Maximum atomic spin moment and formation energy of crystals that contain iron

We ran r2SCAN in GPAW on 16 crystals that contain iron. What came out is the maximum atomic spin moment and formation energy you see in the table. The mean atomic mass is here for reference. It's fixed by the formula, not computed.

```
crystal               max. spin moment of an atom (μB)  formation energy (eV/atom)  mean atomic mass (u)
Sc2TiFeO6 (Amm2)                                 3.451                       −3.03                    29
AlFeO3 (R3c)                                     4.094                       −2.39                    26
In2FeF4 (I4/mmm)                                 3.658                       −1.90                    52
TiFeBi2O6 (Amm2)                                 3.502                       −1.84                    62
MgFe3O4 (Pm-3m)                                  3.592                       −1.59                    32
FeRuBi2O6 (Cm)                                   4.011                       −1.18                    67
Mn3Fe3SbP2 (P-6)                                 3.126                       −0.29                    57
LiFeSb (P4/nmm)                                  2.858                       −0.25                    62
FeCo (CsCl type)                                 3.087                       −0.23                    57
FeCo3Ge (Cmcm)                                   2.999                       −0.16                    61
Nb2FeCo3 (P6_3/mmc)                              2.751                       −0.09                    70
Fe7Co (Fm-3m)                                    2.902                        0.08                    56
Fe7Ru (Fm-3m)                                    2.982                        0.14                    61
Fe4AsC2Cl (P-6m2)                                2.405                        0.25                    45
FeGePb (P4/mbm)                                  2.713                        0.30                   112
Fe2Ni (antifluorite)                             3.083                        0.39                    57
```

For the maximum atomic spin moment, the two ends are AlFeO3 at 4.094 μB and Fe4AsC2Cl at 2.405 μB. Now compare the maximum atomic spin moment with the formation energy. A larger maximum atomic spin moment mostly comes with a lower formation energy. The trend isn't perfect. Compare Fe2Ni with Nb2FeCo3. Maximum atomic spin moment: 3.083 μB and 2.751 μB. Formation energy: 0.39 eV/atom and −0.09 eV/atom. So Fe2Ni has the larger maximum atomic spin moment, but its formation energy is higher. Another exception is FeRuBi2O6 and Sc2TiFeO6. Of the two, FeRuBi2O6 has the larger maximum atomic spin moment, 4.011 μB to 3.451 μB. Yet the formation energy of FeRuBi2O6 is higher, −1.18 eV/atom to −3.03 eV/atom. There are 5 crystals here that contain oxygen. On average their maximum atomic spin moment is 3.730 μB, against 2.960 μB for the remaining ones.